## Zirconium-doped crystals, substitution energy, change in volume per atom and distance to the site's neighbours

Below are substitution energy, change in volume per atom and distance to the site's neighbours of 10 zirconium-doped crystals, calculated with PBE using Quantum ESPRESSO.

\begin{tabular}{lrrrrr}
\hline
crystal & crystal structure & defect & substitution energy (eV) & change in volume (\%) & mean distance to neighbours (Å) \\
\hline
WMoN2 & P6\_3/mmc & Zr-doped, cell of 32 atoms & -2.694 & 1.02 & 2.27 \\
InCuSeS & P3m1 & Zr-doped, cell of 36 atoms & -1.154 & 0.84 & 2.50 \\
PbTiO3 & P4mm & Zr-doped, cell of 30 atoms & -0.625 & 1.50 & 1.93 \\
Ti6Al16Ir7 & Fm-3m & Zr-doped, cell of 29 atoms & -0.494 & 0.80 & 3.09 \\
Hf3NbN4 & Pm-3m & Zr-doped, cell of 32 atoms & -0.093 & 0.23 & 2.29 \\
ScHf3 & P6\_3/mmc & Zr-doped, cell of 24 atoms & -0.009 & 0.04 & 3.18 \\
Ti & hcp & Zr-doped, cell of 36 atoms & 0.217 & 0.98 & 2.97 \\
Ti2GeC & P6\_3/mmc & Zr-doped, cell of 32 atoms & 0.265 & 1.58 & 2.24 \\
Al2O3 & C2/m & Zr-doped, cell of 30 atoms & 2.359 & 3.25 & 2.05 \\
YTaO4 & P2/c & Zr-doped, cell of 24 atoms & 2.488 & -2.08 & 2.29 \\
\hline
\end{tabular}

The distance to the site's neighbours ranges from 1.93 Å for Zr-doped PbTiO3 to 3.18 Å for Zr-doped ScHf3. A larger change in volume per atom usually goes with a smaller distance to the site's neighbours. Compare Zr-doped Ti6Al16Ir7 and Zr-doped YTaO4: the change in volume per atom of Zr-doped Ti6Al16Ir7 is larger (0.80 % against −2.08 %), while its distance to the site's neighbours is larger (3.09 Å against 2.29 Å). Defect energies here are for neutral defects, with atoms exchanged with the pure elements.